The density of states near the Fermi level, volume per atom and density of 9 crystals of space group P3m1 that contain phosphorus were calculated with PBEsol by means of Quantum ESPRESSO 7.5. The values are reported in the table below. The column of mean atomic masses is derived from the formulae and does not depend on the calculations.

| crystal | DOS within 0.2 eV of the Fermi level (states/eV per atom) | volume per atom (Å³) | mean atomic mass (u) | density (g/cm³) |
|---|---|---|---|---|
| Al3PN2 | 0.1 | 13.228 | 23 | 2.928 |
| Al2SbP3 | 0.3 | 23.257 | 45 | 3.197 |
| CrCoAsP | 0.7 | 12.745 | 54 | 7.062 |
| In2BAsP2 | 0.1 | 21.418 | 63 | 4.876 |
| Ga3SbP2 | 0.0 | 22.690 | 65 | 4.792 |
| Ga3SbAsP | 0.0 | 23.640 | 73 | 5.114 |
| GaInSbP | 0.2 | 26.899 | 84 | 5.205 |
| GaIn2BiP2 | 0.0 | 27.325 | 95 | 5.776 |
| RhPbAsP | 0.5 | 23.218 | 104 | 7.438 |

Crystals with a larger volume per atom tend to have a higher mean atomic mass as well. The tendency does not hold for Al2SbP3 and In2BAsP2. Here Al2SbP3 has the larger volume per atom (23.257 Å³, against 21.418 Å³ for In2BAsP2), but its mean atomic mass, 45 u, is lower than the 63 u found for In2BAsP2. Of the crystals listed, 4 contain gallium. Their mean volume per atom is 25.139 Å³, against 18.773 Å³ for the others.